### Crystals of space group P2_1/m: formation energy, density and effective hole mass

I calculated the formation energy, density and effective hole mass of 10 crystals of space group P2_1/m with r2SCAN, using the unnamed plane-wave code, and the table lists the results. Unlike the other columns, the mean atomic mass comes from the formula and not from any calculation.

| crystal | formation energy (eV/atom) | density (g/cm³) | mean atomic mass (u) | hole mass (mₑ) |
|---|---|---|---|---|
| LiSbS2 | -0.769 | 3.64 | 48.21 | 0.15 |
| Ba2ZnAsN | -0.941 | 5.45 | 85.79 | 0.31 |
| YGa2N3 | -0.739 | 5.76 | 45.06 | 0.85 |
| SrAgBiSe3 | -0.981 | 6.44 | 106.90 | 1.23 |
| MgSnO2 | -1.969 | 4.51 | 43.75 | 1.26 |
| TiSnO3 | -2.501 | 4.91 | 42.91 | 1.26 |
| Ga6S7 | -0.627 | 4.27 | 49.44 | 1.40 |
| GeSO3 | -1.117 | 3.18 | 30.54 | 1.54 |
| BeAl2O4 | -3.156 | 2.93 | 18.14 | 2.33 |
| BeAlGaO4 | -2.716 | 3.74 | 24.24 | 2.63 |

On the whole, the mean atomic mass is lower where the effective hole mass is larger. The tendency does not hold for SrAgBiSe3 and LiSbS2: with 1.23 mₑ the effective hole mass of SrAgBiSe3 is larger than the 0.15 mₑ of LiSbS2, while the mean atomic mass of SrAgBiSe3, 106.90 u, is higher than that of LiSbS2, 48.21 u. Likewise, Ga6S7 runs against the tendency when set beside YGa2N3: its effective hole mass is larger (1.40 mₑ against 0.85 mₑ), while its mean atomic mass is higher (49.44 u against 45.06 u). Among the crystals that contain oxygen, 5 in all, the effective hole mass averages 1.80 mₑ. The remaining crystals average 0.79 mₑ.